## Values of energy above the bulk and layer spacing in sheets that contain aluminium

For 11 sheets that contain aluminium, the energy above the bulk and layer spacing given below were calculated with PBE+D3(BJ) using VASP.

```
crystal           form  energy above the bulk (J/m²)  layer spacing (Å)
AlCl3         3 layers                          0.19               5.88
Al2In2Te3Se3  2 layers                          0.33               9.82
NbAlAs2Br2    2 layers                          0.38               6.26
NbAlBr2N2     2 layers                          0.38               5.65
AlBiS3        2 layers                          0.40               9.41
MnAlGaSe4     2 layers                          0.43              12.80
Al2SbAs       4 layers                          0.45               5.56
AlIn3Bi2Sb2   2 layers                          0.75               4.97
Al2CuS4       2 layers                          0.81              11.89
AlGaO3        2 layers                          0.96               6.96
ScAlO3        4 layers                          1.78               6.79
```

In these crystals, the energy above the bulk and the layer spacing do not appear to be related in any clear way. Of all entries, the highest energy above the bulk belongs to ScAlO3 (1.78 J/m²) and the lowest energy above the bulk to AlCl3 (0.19 J/m²).